Calculated elastic constant C33, Poisson's ratio, lattice parameter c and elastic constant C44 of crystals of space group P4/mbm that contain silicon

We calculated the elastic constant C33, Poisson's ratio, lattice parameter c and elastic constant C44 of 9 crystals of space group P4/mbm that contain silicon with PET-OMat-S as implemented in UPET, and the values are collected in the table.

| crystal | C33 (GPa) | Poisson's ratio | c (Å) | C44 (GPa) |
|---|---|---|---|---|
| TiTa2Si2 | 309 | 0.2416 | 3.494 | 138 |
| Zr2WSi2 | 250 | 0.2166 | 3.775 | 128 |
| Hf2TaSi2 | 233 | 0.2379 | 3.716 | 123 |
| Ti2IrSi2 | 232 | 0.2498 | 3.918 | 110 |
| Zr2TaSi2 | 223 | 0.2414 | 3.758 | 108 |
| Ti2PdSi2 | 210 | 0.2432 | 3.781 | 109 |
| Ti2PtSi2 | 204 | 0.2658 | 3.867 | 101 |
| Ti2RuSi2 | 195 | 0.2641 | 3.858 | 106 |
| Lu2Pd2Si | 126 | 0.3528 | 3.770 | 44 |

The highest Poisson's ratio in the set belonged to Lu2Pd2Si, at 0.3528, while Zr2WSi2 had the lowest Poisson's ratio, at 0.2166. When the crystals were compared pairwise, the one with the higher elastic constant C33 usually had the lower Poisson's ratio. Compared with Hf2TaSi2, TiTa2Si2 had a higher elastic constant C33 (309 GPa against 233 GPa) but a higher Poisson's ratio (0.2416 against 0.2379), contrary to the trend.